Here we compare formation energy, volume per atom and density for 15 crystals that contain tellurium. The values come from calculations with PBEsol, run in the unnamed plane-wave code.

| crystal | formation energy (eV/atom) | volume per atom (Å³) | density (g/cm³) |
|---|---|---|---|
| HfGeTe (P4/nmm) | -0.7425 | 20.728 | 10.1 |
| Bi4Te3Se3 (Pm) | -0.2538 | 30.724 | 7.9 |
| InCuTeS (P1) | -0.3199 | 24.808 | 5.7 |
| NaGaTe2 (I-42d) | -0.5358 | 33.042 | 4.4 |
| GaInTe2 (I4cm) | -0.2673 | 28.709 | 6.4 |
| Cu2TeSe (P-6m2) | -0.0229 | 18.055 | 7.7 |
| ZnAu2SnTe4 (I-42m) | -0.1125 | 30.906 | 7.3 |
| K2TiTeO6 (Amm2) | -1.8864 | 12.338 | 4.7 |
| ScGeSbTe4 (I-4m2) | -0.3953 | 29.448 | 6.0 |
| CuSbTe2 (R-3m) | -0.0148 | 24.536 | 7.5 |
| SnPb3Te2Se2 (Pm) | -0.4051 | 30.824 | 7.8 |
| Zn2Cd3Te5 (R3m) | -0.3718 | 31.607 | 5.8 |
| Lu4GeSnTe2 (I-4) | -0.4003 | 36.341 | 6.5 |
| ZnCd3Hg2Te6 (P3m1) | -0.2893 | 33.223 | 6.5 |
| GePbTeS (Pmm2) | -0.2248 | 26.585 | 6.9 |

In this table, volume per atom and density show no clear relation. The density of a crystal follows from two numbers. One is the mean atomic mass in u. The other is the volume per atom in Å³. Their ratio, times 1.6605, is the density in g/cm³.

Whether each crystal can be made is a separate question. Calculations like these leave it open. Some of the crystals exist only on paper.